## The bulk modulus, Young's modulus and Poisson's ratio of crystals that contain ruthenium from calculations

The table lists the bulk modulus, Young's modulus and Poisson's ratio of 10 crystals that contain ruthenium. We calculate all values with MACE-MPA-0 in MACE 0.3.16.

```
crystal,structure,bulk modulus (GPa),Young's modulus (GPa),Poisson's ratio
CoNiRu2,P-6m2,251.0,319.48,0.29
Al2Ru,Fddd,184.0,254.78,0.27
FeCo3Ni6Ru2,Cm,202.3,254.27,0.29
NbCo2Ru,P4/mmm,239.8,242.97,0.33
ZrNiRuSi2,I-4m2,196.2,218.89,0.31
CoAgRu2,Pmmm,177.2,179.72,0.33
RuTeSe,Pmn2_1,136.4,176.10,0.28
CrCoRuSi,F-43m,218.7,165.41,0.37
Ba2TiRuO6,Amm2,133.9,163.55,0.30
Co2RuSi6,P-3m1,173.2,97.19,0.41
```

The highest Young's modulus we find is that of CoNiRu2, 319.48 GPa, and the lowest Young's modulus is that of Co2RuSi6, 97.19 GPa. The bulk modulus and the Young's modulus mostly rise together: a higher bulk modulus usually comes with a higher Young's modulus. CrCoRuSi does not follow this trend. Its bulk modulus is higher than that of Al2Ru (218.7 GPa against 184.0 GPa), but its Young's modulus is lower (165.41 GPa against 254.78 GPa). Taking the 3 crystals that contain nickel as one group, we obtain a mean Young's modulus of 264.21 GPa. The other crystals give 182.82 GPa.